## Results for films with (110) faces, surface energy and density of states near the Fermi level

Calculated here with LDA in VASP: surface energy and density of states near the Fermi level of 7 films with (110) faces, one row per crystal.

```
crystal      crystal structure    film  surface energy (J/m²)  DOS within 0.2 eV of the Fermi level (states/eV per atom)
AlAu2(110)              I4/mmm   4.7 Å                   0.99                                                        0.4
Au(110)                    fcc  22.9 Å                   1.44                                                        0.3
Cu(110)                    fcc   8.7 Å                   2.06                                                        0.3
NbNiSi(110)       half-Heusler   7.9 Å                   2.15                                                        0.4
Ti2Ag(110)              I4/mmm  12.1 Å                   2.18                                                        1.4
MoSiGe(110)               I4mm   9.1 Å                   2.25                                                        0.5
AlCo(110)            CsCl type   9.9 Å                   2.53                                                        0.6
```

Range of surface energy: from 0.99 J/m² for AlAu2(110) up to 2.53 J/m² for AlCo(110). As a rule, though with exceptions, the surface energy is higher in crystals whose density of states near the Fermi level is higher. An exception is AlAu2(110) against Cu(110). Its density of states near the Fermi level is higher (0.4 states/eV per atom against 0.3 states/eV per atom), yet its surface energy is lower (0.99 J/m² against 2.06 J/m²).